Calculated net spin moment per atom and density of states near the Fermi level of crystals of four elements

All values of net spin moment per atom and density of states near the Fermi level in the table refer to 9 crystals of four elements and were computed with CP2K at the PBE level. Structural relaxation preceded these calculations and was done with PBEsol.

```
crystal,net moment per atom (μB),DOS within 0.2 eV of the Fermi level (states/eV per atom)
CrW3CN3 (Pm),0.000,0.55
BaSrRu2O6 (P4/mmm),0.000,1.03
La2TiVS6 (Fm-3m),0.159,0.43
CaTiCd4Sb4 (P2/m),0.180,0.38
Nb3Co3SiGe2 (P-62m),0.183,0.69
Rb2KVF6 (Fm-3m),0.200,0.76
MnZnCd2O4 (P3m1),0.604,0.08
MnFeCoNi5 (Pmm2),1.335,0.66
Fe2Co2NiPt (Amm2),1.632,0.81
```

Averaged over the 3 crystals that contain cobalt, the net spin moment per atom is 1.050 μB, compared with 0.191 μB for the others. The net spin moment per atom does not follow the density of states near the Fermi level in any evident way across this set.